## Point defects in crystals that contain oxygen, maximum atomic spin moment and maximum gap near the Fermi level

Calculated values of the maximum atomic spin moment and maximum gap near the Fermi level follow for 10 point defects in crystals that contain oxygen. The method is optB88-vdW, and the program is VASP. The structures used here are those relaxed with r2SCAN.

\begin{tabular}{lrrrr}
\hline
crystal & crystal structure & defect & max. spin moment of an atom (μB) & max. gap near the Fermi level (eV) \\
\hline
LaAsO4 & I4\_1/a & Ge-doped, cell of 24 atoms & 0.144 & 4.17 \\
ScNbO4 & P2/c & Sn-doped, cell of 48 atoms & 0.182 & 3.39 \\
SrWO4 & I4\_1/a & P-doped, cell of 24 atoms & 0.311 & 1.73 \\
HfTiO4 & P2\_12\_12 & Nb-doped, cell of 24 atoms & 0.321 & 2.80 \\
LiTaO3 & R3c & Se-doped, cell of 40 atoms & 0.416 & 1.32 \\
Sc2AlGaO6 & Cm & 25\% Mg & 0.469 & 2.84 \\
CuPbAsO4 & P-1 & O interstitial, cell of 29 atoms & 0.518 & 1.35 \\
Hf2SiSnO8 & I-4m2 & Sn vacancy, cell of 47 atoms & 0.600 & 2.45 \\
PbTiO3 & P4mm & Re-doped, cell of 40 atoms & 2.029 & 0.70 \\
BiFeO3 & R3c & Fe vacancy, cell of 39 atoms & 3.631 & 0.35 \\
\hline
\end{tabular}

- In most cases, a crystal whose maximum atomic spin moment is larger has a smaller maximum gap near the Fermi level.
- An exception: Sc2AlGaO6 with 25% Mg, with a larger maximum atomic spin moment than P-doped SrWO4 (0.469 μB against 0.311 μB), has a maximum gap near the Fermi level of 2.84 eV, which is larger than the 1.73 eV of P-doped SrWO4.
- In the table, the Fe vacancy in BiFeO3 has the largest maximum atomic spin moment, at 3.631 μB, and Ge-doped LaAsO4 has the smallest maximum atomic spin moment, at 0.144 μB.